# Lattice parameters a for a set of crystals of the Cu3Au type

Below are 19 crystals of the Cu3Au type with their lattice parameters a, as calculated using VASP with PBE. No calculation is behind the mean atomic mass. It is fixed by the formula.

```
crystal,a (Å),mean atomic mass (u)
CaO3,3.60,22.0
CuW3,3.93,153.8
Ta3N,3.97,139.2
MoSe3,4.20,83.2
Au3Cl,4.23,156.6
MnHg3,4.24,164.2
Sc3Fe,4.27,47.7
Ta3I,4.27,167.4
Y3N,4.42,70.2
BaNb3,4.47,104.0
BaCu3,4.49,82.0
KAl3,4.54,30.0
SiTe3,4.71,102.7
Sn3Te,4.86,120.9
Pb3Cl,4.95,164.3
Na3Li,5.04,19.0
CsTl3,5.41,186.5
Sr3Cl,5.75,74.6
Ba3Cd,5.78,131.1
```

Of all entries, Ba3Cd has the largest lattice parameter a at 5.78 Å, while CaO3 has the smallest at 3.60 Å. Across these crystals, lattice parameter a shows no clear dependence on mean atomic mass.